Table of calculated band gap and density for crystals that contain scandium

Calculations with Quantum ESPRESSO 7.5 at the PBEsol level yielded the band gap and density reported below for 9 crystals that contain scandium.

```
crystal          structure  band gap (eV)  density (g/cm³)
CsRbNaScF6          P4/nmm          7.124             4.05
ScAl3N4              Pm-3m          1.974             4.12
RbScSe2               R-3m          1.259             4.50
YScO3                 C2/m          3.828             4.54
Y3Sc2AlN6               Cm          0.158             5.25
YScGa2O6            P2_1/c          2.297             5.27
Sc2GaInCd2C4         I-42m          0.413             5.72
RbScRu2O6            I-42m          0.000             6.22
ScRhSe        half-Heusler          0.000             6.96
```

The band gap tends to decrease as the density increases, so that crystals whose density is higher mostly show a smaller band gap. This trend does not hold for every pair, however. Of YScO3 and ScAl3N4, YScO3 has the higher density (4.54 g/cm³ against 4.12 g/cm³), yet its band gap (3.828 eV) is larger than that of ScAl3N4 (1.974 eV). An additional exception appears for YScGa2O6 and RbScSe2, where the higher density belongs to YScGa2O6 (5.27 g/cm³, as opposed to 4.50 g/cm³) even though the band gap of YScGa2O6 is larger (2.297 eV compared with 1.259 eV). CsRbNaScF6 and ScAl3N4 are almost equal in density, at 4.05 g/cm³ and 4.12 g/cm³, but their band gaps of 7.124 eV and 1.974 eV are clearly distinct. These calculations do not establish that all of the crystals can be made. Some of them exist only on paper.